Density of states near the Fermi level, mean nearest-neighbour distance and surface energy for films that contain aluminium

The table below lists 9 films that contain aluminium with their density of states near the Fermi level, mean nearest-neighbour distance and surface energy. All values were calculated with PBEsol in GPAW.

| crystal | crystal structure | film | DOS within 0.2 eV of the Fermi level (states/eV per atom) | mean nearest-neighbour distance (Å) | surface energy (J/m²) |
|---|---|---|---|---|---|
| NbAl6W(010) | C2/m | 7.7 Å | 0.5 | 2.6452 | 1.976 |
| Hf2Al3(100) | Fdd2 | 9.5 Å | 0.7 | 2.7168 | 1.965 |
| TaAlGa2(100) | I-4m2 | 7.6 Å | 0.5 | 2.6721 | 1.924 |
| AlWAs(110) | I4mm | 4.6 Å | 0.9 | 2.5508 | 1.806 |
| YVAl6(100) | I4mm | 6.0 Å | 0.7 | 2.7311 | 1.518 |
| AlPd(110) | CsCl type | 6.5 Å | 0.4 | 2.5890 | 1.405 |
| Sc3Al(111) | Cu3Au type | 5.1 Å | 1.6 | 2.9315 | 1.377 |
| MgSc2Al(110) | Heusler | 7.3 Å | 0.9 | 2.9261 | 1.368 |
| Al2Cu(001) | P2/m | 6.5 Å | 0.4 | 2.6321 | 1.078 |

In this table there is no clear relation between surface energy and mean nearest-neighbour distance. The highest surface energy in the table belongs to NbAl6W(010) (1.976 J/m²). The lowest surface energy belongs to Al2Cu(001) (1.078 J/m²).